Comparing volume per atom, formation energy and band gap across crystals of space group C2/m

We used GPAW with PBE to calculate the volume per atom, formation energy and band gap of 8 crystals of space group C2/m. The table shows what came out. The mean atomic mass column is simply worked out from each formula.

```
crystal    mean atomic mass (u)  volume per atom (Å³)  formation energy (eV/atom)  band gap (eV)
CuAu2Sn3                 135.60                 22.30                       -0.14          0.000
Ag2GePbS4                 77.98                 20.31                       -0.17          0.000
MgAl10In                  34.08                 17.84                        0.05          0.000
KCrF3                     29.62                 15.24                       -2.48          0.239
Al3InN4                   31.47                  9.66                       -0.66          2.917
Sr2TaInO6                 56.70                 13.83                       -2.66          3.827
LaTaSn2O6                 65.33                 15.99                       -2.26          1.657
InAgSn2                  115.03                 25.27                        0.06          0.000
```

Crystals with a larger volume per atom mostly have a smaller band gap. One case that goes against this is Sr2TaInO6 compared with Al3InN4. With a volume per atom of 13.83 Å³ against 9.66 Å³, Sr2TaInO6 has the larger volume per atom, but its band gap of 3.827 eV is larger than the 2.917 eV of Al3InN4.